## Films that contain tin: surface energy and work function

The values of surface energy and work function shown here for 15 films that contain tin were obtained from calculations with PBEsol, run in Quantum ESPRESSO.

| crystal | crystal structure | film | surface energy (J/m²) | work function (eV) |
|---|---|---|---|---|
| Mg2SiSnN4(100) | I-4 | 7.1 Å | 2.971 | 5.42 |
| ZnIrRuSn(110) | P4mm | 8.8 Å | 1.561 | 4.80 |
| AgAuPdSn(100) | Pmn2_1 | 7.0 Å | 0.927 | 4.77 |
| PdPtSnSb(11-20) | P3m1 | 8.2 Å | 1.085 | 4.72 |
| Pt2SiSn(100) | Pmn2_1 | 5.4 Å | 1.393 | 4.62 |
| CuAg3Sn2(010) | Immm | 8.4 Å | 0.879 | 4.43 |
| CuSn(10-10) | NiAs type | 14.3 Å | 0.967 | 4.40 |
| CuPtSn2(11-20) | P-3m1 | 6.2 Å | 1.127 | 4.36 |
| Ti2HgSn(110) | Pmmm | 4.8 Å | 1.238 | 4.34 |
| Sn2TeS(11-20) | R-3m | 6.4 Å | 0.513 | 4.34 |
| AgAuSn(100) | I4mm | 9.2 Å | 0.816 | 4.31 |
| Sn4PbTe4Se(100) | I4/mmm | 6.6 Å | 0.496 | 4.27 |
| PtSn4(110) | Ccce | 8.4 Å | 0.713 | 4.24 |
| PdSnS(010) | Pca2_1 | 18.3 Å | 1.085 | 4.15 |
| In3AuSn(010) | Cm | 3.5 Å | 0.563 | 3.95 |

The work function ranges from 3.95 eV for In3AuSn(010) to 5.42 eV for Mg2SiSnN4(100). Crystals with a higher surface energy tend to have a larger work function as well, though not in every case. The tendency does not hold for Ti2HgSn(110) and AgAuPdSn(100). Although the surface energy of Ti2HgSn(110) is higher (1.238 J/m² compared with 0.927 J/m²), its work function of 4.34 eV is smaller than the 4.77 eV of AgAuPdSn(100).